# The volume per atom and density of crystals of two elements

Below are calculated values for 8 crystals of two elements. The table gives the volume per atom and density, computed with PET-OMAD-S+D3(BJ) in UPET. The mean atomic mass is not a result of the calculations. It follows from the formula.

```
crystal  structure  volume per atom (Å³)  density (g/cm³)  mean atomic mass (u)
PbO2          Pbcn                13.467             9.83                 79.73
SnO2      P4_2/nmc                11.208             7.44                 50.24
ZnSe        P6_222                19.416             6.17                 72.18
BaF2      fluorite                19.079             5.09                 58.44
MgSe     rock salt                19.384             4.42                 51.64
RuO4          C2/c                14.852             3.69                 33.01
CrO3          Ama2                13.760             3.02                 25.00
CO2           Pbcn                15.016             1.62                 14.67
```

The volume per atom ranges from 11.208 Å³ for SnO2 to 19.416 Å³ for ZnSe. Here the density and the volume per atom seem unrelated. Neither tracks the other in a clear way. Density equals mean atomic mass divided by volume per atom. In practice we use u and Å³ and multiply by 1.6605. The result is in g/cm³. The mean volume per atom is 13.661 Å³ for the 5 crystals that contain oxygen, and 19.293 Å³ for the others.